Computed maximum atomic spin moments of crystals of space group P-4m2

For 11 crystals of space group P-4m2, the maximum atomic spin moments were calculated with TPSS in VASP. The results are given below. The calculations use geometries relaxed earlier with PBEsol. No calculation is needed for the mean atomic mass, which is fixed by the formula.

| crystal | max. spin moment of an atom (μB) | mean atomic mass (u) |
|---|---|---|
| K2MnCdCu2S4 | 4.1 | 50.1 |
| MnFeNi3Pd3 | 3.6 | 75.8 |
| MnCo3Ni3Pt | 2.9 | 75.4 |
| MnFeNi3Ir3 | 2.8 | 107.9 |
| Mn3NiN | 2.7 | 47.5 |
| FeCo3Ni3Pt | 2.7 | 75.5 |
| Co3Cu3Pt2 | 1.8 | 94.7 |
| CrAl2FeGe2 | 1.8 | 51.2 |
| Co3Ni3CuPt | 1.8 | 76.4 |
| HfVS4 | 1.4 | 59.6 |
| Co3Ni3PtW | 1.0 | 91.5 |

In this set, the maximum atomic spin moment does not follow the mean atomic mass in any clear way. MnFeNi3Pd3 and Co3Ni3CuPt have nearly the same mean atomic mass (75.8 u and 76.4 u) but clearly different maximum atomic spin moment (3.6 μB and 1.8 μB).